# Calculated outward shift of the neighbours and maximum shift of a host atom of point defects in crystals that contain platinum

Below are outward shift of the neighbours and maximum shift of a host atom of 16 point defects in crystals that contain platinum, all computed with PET-OMat-S in UPET 0.3.1.

| crystal | crystal structure | defect | mean outward shift of neighbours (Å) | max. shift of a host atom (Å) |
|---|---|---|---|---|
| Zr2NiPtSn2 | R3m | Ni-on-Sn antisite (10-fold site), cell of 24 atoms | -0.052 | 0.15 |
| ZrPtSi2 | Pmma | Pt vacancy, cell of 31 atoms | -0.014 | 0.24 |
| FeCo2Pt | Pmmm | Co-on-Pt antisite, cell of 32 atoms | -0.047 | 0.05 |
| Pt8Si3Ge | P2/m | Si vacancy (site 1 of 2), cell of 23 atoms | -0.045 | 0.10 |
| AuPt | R-3m | Au-on-Pt antisite, cell of 32 atoms | 0.021 | 0.03 |
| PtMo3 | Pm-3n | Mo vacancy, cell of 31 atoms | -0.030 | 0.11 |
| Zr6Ga2Pt | P-62m | Zr vacancy (14-fold site), cell of 26 atoms | -0.202 | 0.20 |
| Al6CuPt2 | P-3m1 | Pt-on-Al antisite (next to 6 Al, 3 Cu and 1 Pt), cell of 36 atoms | -0.025 | 0.16 |
| Fe2Co3Pt3 | P-4m2 | Fe-on-Co antisite (next to 4 Co, 4 Fe and 4 Pt), cell of 32 atoms | 0.012 | 0.03 |
| NiCu9Pt2 | Cmmm | Cu vacancy (site 3 of 4), cell of 23 atoms | -0.022 | 0.07 |
| AlPt5P | P4/mmm | Al-on-P antisite, cell of 28 atoms | 0.040 | 0.04 |
| Pt2W | Immm | Pt-on-W antisite, cell of 27 atoms | 0.032 | 0.03 |
| GaHg2PtPb2 | R-3m | Pt vacancy, cell of 23 atoms | -0.088 | 0.88 |
| PtSe2 | – | Pt-on-Se antisite, sheet, cell of 36 atoms | 0.004 | 0.03 |
| PdPt3Si4 | Pm | Pd vacancy, cell of 31 atoms | -0.101 | 0.23 |
| BaPtSb | P-6m2 | Pt vacancy, cell of 23 atoms | 0.000 | 0.02 |

Maximum shift of a host atom ranges from 0.02 Å for the Pt vacancy in BaPtSb to 0.88 Å for the Pt vacancy in GaHg2PtPb2. The outward shift of the neighbours is mostly smaller where the maximum shift of a host atom is larger.

Against this tendency, the maximum shift of a host atom of the Pt vacancy in ZrPtSi2 exceeds that of the Co-on-Pt antisite in FeCo2Pt (0.24 Å against 0.05 Å), while its outward shift of the neighbours is larger: -0.014 Å against -0.047 Å. A further exception is the Al-on-P antisite in AlPt5P against the Pt vacancy in BaPtSb: its maximum shift of a host atom is larger (0.04 Å against 0.02 Å), but its outward shift of the neighbours is larger (0.040 Å against 0.000 Å).